## Computed densities of states near the Fermi level of crystals of space group P-3m1

This table covers 13 crystals of space group P-3m1. The columns give densities of states near the Fermi level, calculated with LDA using GPAW. Structure relaxation was done separately, with r2SCAN+rVV10. The mean atomic mass is not a result of the calculations. It follows from the formula.

```
crystal    DOS within 0.2 eV of the Fermi level (states/eV per atom)  mean atomic mass (u)
Ga2Ge2S5                                                        0.12                 49.45
Ga2Fe2S5                                                        0.91                 45.72
ScBP2                                                           0.27                 29.43
AlBP2                                                           0.30                 24.93
SiGeC                                                           0.18                 37.58
InBP2                                                           0.35                 46.89
Ga2Fe2Te5                                                       1.42                 98.79
CoH2O2                                                          0.90                 18.59
Al2Ge2S5                                                        0.06                 39.95
Ga2Pb2Te5                                                       0.31                132.43
Ga2Ge2Te5                                                       0.36                102.52
GaBP2                                                           0.30                 35.62
Ge2Sb2Te5                                                       0.11                114.09
```

For the density of states near the Fermi level, Al2Ge2S5 marks the low end of the table and Ga2Fe2Te5 the high end. Between the density of states near the Fermi level and the mean atomic mass, this table shows no clear connection.